## Crystals that contain lutetium: calculated band gaps

Using VASP with PBE0, I obtained band gaps for 11 crystals that contain lutetium. These are listed in the table. All structures used here had first been relaxed with PBEsol. I did not calculate the mean atomic mass. It is taken from the formula of each crystal.

| crystal | structure | band gap (eV) | mean atomic mass (u) |
|---|---|---|---|
| LuPO4 | P6_222 | 7.93 | 45 |
| LuAsO4 | I4_1/amd | 6.39 | 52 |
| LuNbO4 | I4_1/amd | 6.36 | 55 |
| La2LuYO6 | P3m1 | 5.84 | 64 |
| LuSc2TaO7 | C222_1 | 5.69 | 51 |
| Lu2GaInO6 | R3 | 5.33 | 63 |
| LuVO4 | I4_1/a | 4.88 | 48 |
| LuTaO4 | I-4m2 | 4.81 | 70 |
| LuPtSb | half-Heusler | 1.30 | 164 |
| LuY3Ni4Sb4 | P-43m | 1.18 | 97 |
| LuYNi2Sb2 | P-4m2 | 1.16 | 104 |

The largest value of band gap in this set, 7.93 eV, is that of LuPO4. The smallest, 1.16 eV, is that of LuYNi2Sb2. In most cases a higher mean atomic mass goes along with a smaller band gap.

An exception is LuNbO4: its mean atomic mass (55 u) is higher than that of LuVO4 (48 u), yet its band gap (6.36 eV) is larger than that of LuVO4 (4.88 eV). I separated the 8 crystals that contain oxygen from the rest. Their mean band gap is 5.90 eV, that of the rest 1.21 eV.